## Young's modulus, longitudinal speed of sound and transverse speed of sound of crystals of space group Pmmm

For 13 crystals of space group Pmmm I computed the Young's modulus, longitudinal speed of sound and transverse speed of sound with PBEsol in VASP 6.6.1, and the results are collected in the table below.

| crystal | Young's modulus (GPa) | longitudinal speed of sound (km/s) | transverse speed of sound (km/s) |
|---|---|---|---|
| NbCoIrRu | 408.8 | 6.143 | 3.43 |
| YScB4 | 396.7 | 9.607 | 6.21 |
| Sc3AlN4 | 393.4 | 10.112 | 6.18 |
| Sc3GaN4 | 346.2 | 8.947 | 5.31 |
| Sc3InN4 | 335.7 | 8.391 | 4.99 |
| YSc3In2N6 | 297.6 | 7.604 | 4.44 |
| YScInN3 | 283.5 | 7.287 | 4.25 |
| Ta2AlCu | 190.2 | 4.775 | 2.43 |
| Al4NiPt2Ru | 178.0 | 5.309 | 2.53 |
| Pb4TeSe2S | 73.2 | 3.330 | 1.87 |
| Pb4Te2SeS | 71.5 | 3.274 | 1.87 |
| Pb4Te3Se | 69.3 | 3.170 | 1.82 |
| LiLaCdSb2 | 69.0 | 3.665 | 2.02 |

Of all the entries, Sc3AlN4 shows the highest longitudinal speed of sound (10.112 km/s) and Pb4Te3Se the lowest (3.170 km/s). As a rough rule in this table, the longitudinal speed of sound is higher for crystals whose transverse speed of sound is higher, although not every pair follows it. One pair that goes against the trend is YScB4 and Sc3AlN4. The transverse speed of sound is 6.21 km/s for YScB4 and 6.18 km/s for Sc3AlN4, while the longitudinal speed of sound is 9.607 km/s and 10.112 km/s, so the longitudinal speed of sound of YScB4 is lower despite its higher transverse speed of sound.